Results for crystals of space group Pmm2: band gap, static permittivity, minimum optical phonon frequency and refractive index

All values in the table come from r2SCAN calculations in the unnamed code, and they cover the band gap, static permittivity, minimum optical phonon frequency and refractive index of 7 crystals of space group Pmm2.

```
crystal,band gap (eV),static relative permittivity,min. optical phonon at Γ (cm⁻¹),long-wavelength refractive index
MgCdSeS,2.2,7.85,67,2.2
BeCdSeS,2.0,9.31,86,2.4
ZrTi2Pb3O9,2.5,83.52,43,2.4
ZnCdSeS,1.5,9.51,62,2.5
Al5GaP6,1.9,9.80,87,2.8
Al5GaAs6,1.8,10.69,65,2.9
Al5GaSb6,1.3,12.21,47,3.3
```

Looking at minimum optical phonon frequency, Al5GaP6 comes out highest at 87 cm⁻¹ and ZrTi2Pb3O9 lowest at 43 cm⁻¹. There is a tendency for a higher minimum optical phonon frequency to come with a lower static permittivity. Against this, Al5GaP6 has a higher minimum optical phonon frequency than MgCdSeS (87 cm⁻¹ against 67 cm⁻¹), while its static permittivity is higher: 9.80 against 7.85. The series Al5GaP6 87 cm⁻¹, Al5GaAs6 65 cm⁻¹, Al5GaSb6 47 cm⁻¹ replaces one element by the next one down its group, and each step lowers the minimum optical phonon frequency.